### Crystals of space group C2/m that contain tungsten, calculated lattice parameter c, mean nearest-neighbour distance and density of states near the Fermi level

The lattice parameter c, mean nearest-neighbour distance and density of states near the Fermi level given here for 10 crystals of space group C2/m that contain tungsten were calculated, with PBE as the method and SIESTA as the code.

| crystal | c (Å) | mean nearest-neighbour distance (Å) | DOS within 0.2 eV of the Fermi level (states/eV per atom) |
|---|---|---|---|
| WAs2 | 7.77 | 2.5848 | 0.43 |
| Ca2WN2 | 6.60 | 2.1288 | 0.41 |
| WMoSi4 | 6.46 | 2.6179 | 0.09 |
| WN | 5.64 | 2.0842 | 0.19 |
| HfTi2WC4 | 5.43 | 2.1860 | 0.30 |
| Zr2Nb2ReW | 5.39 | 2.8553 | 0.64 |
| Zr2Ta2ReW | 5.37 | 2.8494 | 0.64 |
| Nb2W5 | 5.34 | 2.7764 | 0.43 |
| Zr2Cr2ReW | 5.28 | 2.7402 | 0.59 |
| Zr2V2ReW | 5.27 | 2.7793 | 0.82 |

The density of states near the Fermi level ranges from 0.09 states/eV per atom for WMoSi4 to 0.82 states/eV per atom for Zr2V2ReW. As a rule, the density of states near the Fermi level tends to be higher where the mean nearest-neighbour distance is larger. Against the tendency, the density of states near the Fermi level of WMoSi4 is lower than that of Ca2WN2 (0.09 states/eV per atom against 0.41 states/eV per atom), even though WMoSi4 has the larger mean nearest-neighbour distance (2.6179 Å against 2.1288 Å).